Calculated mean nearest-neighbour distance and density of states near the Fermi level are given for 19 crystals of three elements, using PBEsol as implemented in Quantum ESPRESSO 7.5. The formula alone determines the mean atomic mass listed in the table.

```
crystal,structure,mean nearest-neighbour distance (Å),DOS within 0.2 eV of the Fermi level (states/eV per atom),mean atomic mass (u)
RhPbBi,Ima2,2.905,0.58,173.03
HfPtSn,half-Heusler,2.783,0.62,164.09
AgBiTe2,R-3m,2.999,0.18,143.01
Al4CuIr5,P4/mmm,2.552,0.28,113.26
InAuO,Cmme,2.120,0.09,109.26
Zn2PdPt,Pmmm,2.635,0.20,108.06
Al2PtRh,P4/mmm,2.605,0.40,87.99
Zr2TiIn,P4/mmm,3.006,0.93,86.28
Hf3NbN4,C2/m,2.213,0.32,85.55
AlIn2As3,P-3m1,2.726,0.50,80.23
Ta2VN3,P-6m2,2.149,0.08,75.81
Al5PtRh4,P4/m,2.585,0.27,74.16
NbW2Si6,C222,2.544,0.24,69.90
AlCu6Rh,P-6m2,2.551,0.37,63.90
PdCu3N,Pm-3m,2.068,0.10,62.21
TiPdSi2,P4/mmm,2.649,0.47,52.61
BaLi4La,F-43m,3.278,1.13,50.67
Si3PbC4,R3m,1.866,0.29,42.44
CsZnH3,cubic perovskite,2.178,0.09,40.26
```

- The data show a tendency for density of states near the Fermi level to be higher where mean nearest-neighbour distance is larger.
- For AgBiTe2 and AlCu6Rh, the trend is reversed: 2.999 Å against 2.551 Å in mean nearest-neighbour distance, but 0.18 states/eV per atom against 0.37 states/eV per atom in density of states near the Fermi level, so the density of states near the Fermi level of AgBiTe2 is lower.
- Despite similar mean nearest-neighbour distances, 2.999 Å for AgBiTe2 and 3.006 Å for Zr2TiIn, their densities of states near the Fermi level differ clearly: 0.18 states/eV per atom against 0.93 states/eV per atom.
- Across the set, density of states near the Fermi level spans 0.08 states/eV per atom (Ta2VN3) to 1.13 states/eV per atom (BaLi4La).